# Refractive index, transverse speed of sound, band gap and density of crystals that contain chlorine

Calculated refractive index, transverse speed of sound, band gap and density of 8 crystals that contain chlorine (PBE, VASP).

| crystal | structure | long-wavelength refractive index | transverse speed of sound (km/s) | band gap (eV) | density (g/cm³) |
|---|---|---|---|---|---|
| CsTlCl2 | P-3m1 | 1.74 | 1.18 | 3.542 | 4.32 |
| NaLiBrCl | R3m | 1.70 | 2.03 | 4.489 | 2.74 |
| RbCl | CsCl type | 1.61 | 1.65 | 4.758 | 3.14 |
| CsRbClF | P4mm | 1.48 | 1.35 | 4.781 | 3.18 |
| Li4BrCl3 | R-3m | 1.76 | 2.77 | 5.074 | 2.47 |
| SrCl2 | fluorite | 1.70 | 2.10 | 5.220 | 3.01 |
| BaCNClO | P2_1/m | 1.72 | 2.04 | 5.404 | 3.57 |
| BaSrCl2F2 | Imma | 1.70 | 2.12 | 5.678 | 4.15 |

Band gap and transverse speed of sound tend to rise together. The trend does not hold for CsRbClF and NaLiBrCl. CsRbClF has the larger band gap, 4.781 eV against 4.489 eV, but its transverse speed of sound is lower, 1.35 km/s against 2.03 km/s. The transverse speed of sound is highest for Li4BrCl3 (2.77 km/s) and lowest for CsTlCl2 (1.18 km/s).

PBE usually gives band gaps below the measured ones. PBE usually gives volumes slightly larger than measured, and so densities slightly too low. Whether all of these crystals can be made does not follow from the calculations. Some are known only on paper.